Maximum gap near the Fermi level and distance to the site's neighbours of point defects in crystals that contain scandium

For 6 point defects in crystals that contain scandium, the maximum gap near the Fermi level and distance to the site's neighbours were calculated with PBEsol in VASP, and the results are collected below.

| crystal | crystal structure | defect | max. gap near the Fermi level (eV) | mean distance to neighbours (Å) |
|---|---|---|---|---|
| Sc2GaN3 | I4/mmm | Cd-doped, cell of 30 atoms | 0.4 | 2.370 |
| YSc2In2N5 | I4mm | 25% Ti | 0.6 | 2.259 |
| ScIn3N4 | Pm | Hf-doped, cell of 32 atoms | 0.6 | 2.060 |
| ScAlGa2O6 | R3 | 8.33% N | 2.8 | 2.030 |
| Y2ScInO6 | R3 | 12.5% Zn | 3.6 | 2.180 |
| ScHF2 | P4/mmm | 25% O | 3.7 | 1.507 |

The maximum gap near the Fermi level and the distance to the site's neighbours largely run against each other: a larger maximum gap near the Fermi level usually comes with a smaller distance to the site's neighbours. One exception is Y2ScInO6 with 12.5% Zn, which has a larger maximum gap near the Fermi level than Hf-doped ScIn3N4 (3.6 eV against 0.6 eV) but a larger distance to the site's neighbours (2.180 Å against 2.060 Å).